This table holds calculated values, not measured ones: the density, mean nearest-neighbour distance and density of states near the Fermi level of 13 crystals that contain ruthenium, obtained with PW91 in GPAW 26.7.0.

| crystal | structure | density (g/cm³) | mean nearest-neighbour distance (Å) | DOS within 0.2 eV of the Fermi level (states/eV per atom) |
|---|---|---|---|---|
| IrRu | P4/mmm | 17.23 | 2.7115 | 1.0 |
| NbIrRu2 | Heusler | 13.31 | 2.7030 | 2.1 |
| NiPdPtRu | Pmmm | 13.70 | 2.7012 | 1.6 |
| NbMnRu2 | Heusler | 9.79 | 2.6815 | 0.7 |
| NbAlRu2 | Heusler | 9.04 | 2.6777 | 0.1 |
| TiRu | CsCl type | 8.46 | 2.6675 | 0.3 |
| AgRu | P4/mmm | 11.04 | 2.6507 | 1.4 |
| NiRu | P4/mmm | 10.71 | 2.5907 | 1.4 |
| IrRuSi2 | P4/mmm | 10.99 | 2.5718 | 0.7 |
| RuSi | CsCl type | 8.41 | 2.5487 | 0.1 |
| Al2CoRu | Heusler | 7.00 | 2.5447 | 0.5 |
| RuSi2 | fluorite | 5.66 | 2.4651 | 0.8 |
| NiPtRuSi6 | P3m1 | 6.39 | 2.4056 | 0.3 |

The highest density in the table belongs to IrRu, at 17.23 g/cm³, and the lowest to RuSi2, at 5.66 g/cm³. Crystals with a larger mean nearest-neighbour distance mostly have a higher density as well. NbMnRu2 and AgRu go against this: with 2.6815 Å against 2.6507 Å, NbMnRu2 has the larger mean nearest-neighbour distance, while its density (9.79 g/cm³) is lower than that of AgRu (11.04 g/cm³). Averaged over the 3 crystals that contain iridium, the density is 13.84 g/cm³, compared with 9.02 g/cm³ for the remaining crystals.